Band gap on the k-point mesh and net spin moment per atom for a set of crystals that contain titanium

For 8 crystals that contain titanium, we calculated the band gap on the k-point mesh and net spin moment per atom with PBE+U, using VASP. The results are collected in the table below. Zero stands for any gap under 0.1 eV.

```
crystal,gap on the k-point mesh (eV),net moment per atom (μB)
Sr3TiCr2O9 (P-3m1),0.6,0.1
LiTiVO4 (C2/m),1.2,0.0
Gd6Ti2B5 (R-3m),0.0,3.6
Li4Ti5Fe3O16 (Cm),1.6,0.1
Ti2Mn3CoO8 (I2_12_12_1),1.6,0.1
Na4Ti3NiO8 (R-3m),0.0,0.2
Ti2MnAgF10 (Fddd),0.0,0.3
LiTiFeO4 (Imma),1.9,0.0
```

Splitting the table helps here: 3 crystals contain lithium, with a mean band gap on the k-point mesh of 1.6 eV, while the other crystals average 0.4 eV. In most cases, the crystal with the larger net spin moment per atom has the smaller band gap on the k-point mesh. Against the tendency, the band gap on the k-point mesh of Li4Ti5Fe3O16 is larger than that of LiTiVO4 (1.6 eV against 1.2 eV), even though Li4Ti5Fe3O16 has the larger net spin moment per atom (0.1 μB against 0.0 μB). Not every crystal here is known to be makeable. Calculations of this kind cannot show that, and some of these crystals exist only on paper.